### Data set: mean nearest-neighbour distance, maximum zone-centre phonon frequency without LO shift and minimum optical phonon frequency of crystals of four elements

The data set covers 12 crystals of four elements. Their mean nearest-neighbour distance, maximum zone-centre phonon frequency without LO shift and minimum optical phonon frequency are computed values, from PET-OMat-S calculations run in UPET. Please note that the mean atomic mass is fixed by the formula alone and is not one of the calculated quantities.

| crystal | mean atomic mass (u) | mean nearest-neighbour distance (Å) | max. phonon at Γ, no LO shift (cm⁻¹) | min. optical phonon at Γ (cm⁻¹) |
|---|---|---|---|---|
| VCo2Pd2Ge (P-6m2) | 76 | 2.45 | 257.5 | -31 |
| Mn2CoNi4Pt (Pmm2) | 75 | 2.52 | 268.7 | 119 |
| VPdTe2S2 (P2/m) | 79 | 2.48 | 311.2 | 48 |
| Ti2V2SiGe (P4mm) | 50 | 2.57 | 378.8 | 136 |
| Hf2CoNi2Si4 (Imm2) | 72 | 2.40 | 413.0 | 40 |
| Ti2NiRuSi2 (P2_1/m) | 52 | 2.44 | 416.6 | 109 |
| Al3Ga3AsP5 (P1) | 43 | 2.39 | 427.4 | 96 |
| GaIn2As2N (Cm) | 77 | 2.23 | 530.9 | 60 |
| MnFeSb2O6 (R3) | 45 | 2.00 | 604.9 | -330 |
| Ti2CrNiO6 (R3) | 30 | 1.93 | 668.0 | -124 |
| YAlInN3 (P4mm) | 45 | 2.15 | 766.6 | -306 |
| BaMoP2O8 (P-3m1) | 35 | 1.70 | 1134.3 | -48 |

Sorting the table by mean nearest-neighbour distance shows that the maximum zone-centre phonon frequency without LO shift is mostly lower where the mean nearest-neighbour distance is larger, though not in every case. The trend does not hold for Ti2V2SiGe and VCo2Pd2Ge. Although Ti2V2SiGe has the larger mean nearest-neighbour distance of the two (2.57 Å versus 2.45 Å), its maximum zone-centre phonon frequency without LO shift of 378.8 cm⁻¹ is higher than that of VCo2Pd2Ge (257.5 cm⁻¹). Splitting the table, the 3 crystals that contain oxygen average 802.4 cm⁻¹ in maximum zone-centre phonon frequency without LO shift, and the remainder 419.0 cm⁻¹. Across the set, maximum zone-centre phonon frequency without LO shift ranges from 257.5 cm⁻¹ for VCo2Pd2Ge to 1134.3 cm⁻¹ for BaMoP2O8. Negative values in the table of phonon frequencies denote imaginary frequencies, which indicate that the structure is not stable in this form.